The table below lists the density of states near the Fermi level, volume per atom and density of 12 crystals of three elements, calculated with PBE in GPAW 26.7.0.

```json
[
  {"crystal": "SiGe2C (Pmm2)", "DOS within 0.2 eV of the Fermi level (states/eV per atom)": 0.23, "volume per atom (Å³)": 16.401, "density (g/cm³)": 4.692},
  {"crystal": "ZrTi2N3 (P-3m1)", "DOS within 0.2 eV of the Fermi level (states/eV per atom)": 0.37, "volume per atom (Å³)": 10.427, "density (g/cm³)": 6.078},
  {"crystal": "Ca2ZnBi2 (Ibam)", "DOS within 0.2 eV of the Fermi level (states/eV per atom)": 0.10, "volume per atom (Å³)": 30.528, "density (g/cm³)": 6.130},
  {"crystal": "V6AlIn (Pm-3)", "DOS within 0.2 eV of the Fermi level (states/eV per atom)": 1.68, "volume per atom (Å³)": 14.691, "density (g/cm³)": 6.322},
  {"crystal": "ZrAlCu2 (Heusler)", "DOS within 0.2 eV of the Fermi level (states/eV per atom)": 0.33, "volume per atom (Å³)": 15.275, "density (g/cm³)": 6.666},
  {"crystal": "InCuTe2 (C2/m)", "DOS within 0.2 eV of the Fermi level (states/eV per atom)": 0.66, "volume per atom (Å³)": 25.233, "density (g/cm³)": 7.133},
  {"crystal": "NiIr2Si6 (P-3m1)", "DOS within 0.2 eV of the Fermi level (states/eV per atom)": 0.25, "volume per atom (Å³)": 14.970, "density (g/cm³)": 7.538},
  {"crystal": "Ni3PtSi4 (P4mm)", "DOS within 0.2 eV of the Fermi level (states/eV per atom)": 0.30, "volume per atom (Å³)": 12.625, "density (g/cm³)": 7.949},
  {"crystal": "AlCu2Pt (C2/m)", "DOS within 0.2 eV of the Fermi level (states/eV per atom)": 0.30, "volume per atom (Å³)": 13.578, "density (g/cm³)": 10.675},
  {"crystal": "HfMo2N3 (P-3m1)", "DOS within 0.2 eV of the Fermi level (states/eV per atom)": 0.53, "volume per atom (Å³)": 10.676, "density (g/cm³)": 10.691},
  {"crystal": "Lu6CdAu (Pm-3)", "DOS within 0.2 eV of the Fermi level (states/eV per atom)": 1.23, "volume per atom (Å³)": 25.782, "density (g/cm³)": 10.943},
  {"crystal": "TaMoN2 (Pmm2)", "DOS within 0.2 eV of the Fermi level (states/eV per atom)": 0.40, "volume per atom (Å³)": 10.555, "density (g/cm³)": 11.993}
]
```

Of all the crystals here, Ca2ZnBi2 has the largest volume per atom (30.528 Å³), while ZrTi2N3 has the smallest (10.427 Å³). In this table, the volume per atom and the density are not related in any clear way. The relation behind all of this is simple. The density equals the mean atomic mass over the volume per atom, and with u and Å³ as units the factor 1.6605 turns it into g/cm³.

With PBE, the volumes tend to come out a little larger than measured ones, which makes the densities slightly too low.